This table gives calculated density of states near the Fermi level and distance to the site's neighbours for 9 point defects in crystals that contain aluminium. All values come from r2SCAN calculations that we run in the unnamed code.

```
crystal,crystal structure,defect,DOS within 0.4 eV of the Fermi level (states/eV per atom),mean distance to neighbours (Å)
Ti2AlC,P6_3/mmc,"V-doped, cell of 32 atoms",0.372,2.0297
HfNbAlC,P-6m2,25% Zr,0.314,2.2718
Zr5Al2C3,R-3m,"N-doped, cell of 30 atoms",0.300,2.3101
AlNi,CsCl type,"Cu-doped, cell of 32 atoms",0.460,2.5010
Al3Ir,P6_3/mmc,25% Pt,0.154,2.6878
AlCu,C2/m,10% Hg,0.214,2.7574
TaAl3,I4/mmm,"V-doped, cell of 36 atoms",0.172,2.7801
Ti4AlRu5,P4/mmm,25% Hf,0.262,2.9006
Nb4Al3,P6/mmm,"Hf-doped, cell of 28 atoms",0.733,3.0826
```

The density of states near the Fermi level does not follow the distance to the site's neighbours in any clear way here. Of all the crystals here, Hf-doped Nb4Al3 shows the highest density of states near the Fermi level, at 0.733 states/eV per atom, while Al3Ir with 25% Pt shows the lowest density of states near the Fermi level, at 0.154 states/eV per atom.